Computed volume per atom, formation energy and band gap of selected crystals that contain lutetium

Using PBEsol as implemented in VASP, the volume per atom, formation energy and band gap of 10 crystals that contain lutetium were calculated. The results are shown below. It is common for PBEsol to give band gaps that are smaller than measured ones.

```
crystal,volume per atom (Å³),formation energy (eV/atom),band gap (eV)
Lu2GaPt8Sb (R3m),17.61,-0.6984,0.00
LuBi2 (Cmce),28.32,-0.4778,0.00
LuIr3B2 (P6/mmm),13.02,-0.6946,0.00
LuB2C2 (P4/mbm),9.51,-0.4388,0.00
LuYIn6 (P4/mmm),23.48,-0.4376,0.00
Lu2BiAs (P4/nmm),28.67,-0.6679,0.00
LaLuCO (R3m),16.02,-1.5967,0.00
LuTaO4 (Imm2),12.82,-3.1927,2.27
LuGa2InO6 (R3),11.29,-2.3087,2.54
Lu3AlO6 (R-3),12.33,-3.5036,4.23
```

The formation energy is highest for LuYIn6 and lowest for Lu3AlO6, with values of −0.4376 eV/atom and −3.5036 eV/atom. The formation energy and the band gap tend to move in opposite directions: a higher formation energy usually comes with a smaller band gap. Not every pair follows the pattern. For LuGa2InO6 and LuTaO4, the formation energies are −2.3087 eV/atom and −3.1927 eV/atom, so LuGa2InO6 has the higher formation energy, yet the band gaps are 2.54 eV and 2.27 eV, and the band gap of LuGa2InO6 is the larger one.